In this exercise we work with 7 crystals of space group Fmmm, whose volume per atom and density were computed at the PBE level in VASP. The mean atomic mass is not a calculated result: it follows directly from the formula.

| crystal | volume per atom (Å³) | density (g/cm³) | mean atomic mass (u) |
|---|---|---|---|
| Rh | 15.5 | 11.016 | 102.9 |
| WMo2Ge6 | 15.4 | 9.718 | 90.2 |
| MoBr3 | 21.1 | 6.617 | 83.9 |
| Na2Pt3S4 | 21.8 | 6.437 | 84.4 |
| Ga | 20.1 | 5.766 | 69.7 |
| Ba | 63.4 | 3.596 | 137.3 |
| Br | 45.7 | 2.901 | 79.9 |

Next, set volume per atom against density. On the whole, the crystals with a larger volume per atom are those with a lower density. Against the tendency, Rh combines a larger volume per atom than WMo2Ge6 (15.5 Å³ against 15.4 Å³) with a density that is higher (11.016 g/cm³ against 9.718 g/cm³). Although Rh has the larger volume per atom, it is the denser of the two. The reason is that its atoms are heavier on average, 102.9 u against 90.2 u for WMo2Ge6, and density is the mean atomic mass divided by the volume per atom. At the top of the range stands Rh, with a density of 11.016 g/cm³. At the bottom stands Br, with 2.901 g/cm³.